Calculated change in volume per atom, maximum gap near the Fermi level and distance to the site's neighbours of point defects in crystals that contain boron

Calculations with rev-vdW-DF2 in VASP gave the change in volume per atom, maximum gap near the Fermi level and distance to the site's neighbours of the 8 point defects in crystals that contain boron shown below.

```
crystal	crystal structure	defect	change in volume (%)	max. gap near the Fermi level (eV)	mean distance to neighbours (Å)
AlBN2	Cm	O-doped, cell of 36 atoms	2.7	1.2	1.37
BN	P-6m2	5.56% Be, +1% biaxial strain in the (0001) plane	-0.4	4.2	1.55
Al2B3N5	Cm	20% C	1.8	1.4	1.56
BP	P-6m2	C-doped, cell of 36 atoms	-2.7	0.5	1.57
InB5N6	Cm	16.7% C	3.8	0.7	1.58
AlB3N4	Pm	Ge-doped, cell of 32 atoms	3.0	1.0	2.01
BPS4	I222	25% Ge, +2.4% biaxial strain in the (001) plane	0.2	1.8	2.23
GaBP2	R3m	Sn-doped, cell of 28 atoms	1.6	0.3	2.44
```

InB5N6 with 16.7% C shows the largest change in volume per atom of the set, 3.8 %, and C-doped BP the smallest, -2.7 %. Within this set, the maximum gap near the Fermi level does not follow the change in volume per atom in any recognizable way. Crystals that contain phosphorus, 3 in number, show a mean change in volume per atom of -0.3 %, while the others show 2.2 %.